**Calculated band gaps of crystals that contain oxygen**

For 10 crystals that contain oxygen, we calculated the band gaps with rSCAN, using GPAW. The results are collected in the table below. All structures were taken from an earlier relaxation with r2SCAN. The mean atomic mass listed alongside is simply derived from each formula.

\begin{tabular}{lrrr}
\hline
crystal & structure & band gap (eV) & mean atomic mass (u) \\
\hline
ZrTiPb2O6 & P4/mmm & 2.64 & 64.95 \\
RbAgO & I4/mmm & 1.83 & 69.78 \\
GeO2 & Pbcn & 2.57 & 34.88 \\
LaYScAlO6 & R3 & 4.54 & 39.57 \\
ZrWO5 & Pm & 1.05 & 50.72 \\
PtO2 & rutile & 0.00 & 75.69 \\
WSnO5 & Pm & 0.71 & 54.65 \\
Sc3TaO7 & C222\_1 & 3.91 & 38.89 \\
ScInCu2O4 & C2/m & 1.50 & 43.86 \\
LiO & rock salt & 0.00 & 11.47 \\
\hline
\end{tabular}

Splitting the table, we find a mean band gap of 3.32 eV for the 3 crystals that contain scandium and of 1.26 eV for all others. The mean atomic mass and the band gap vary largely independently of each other across the table.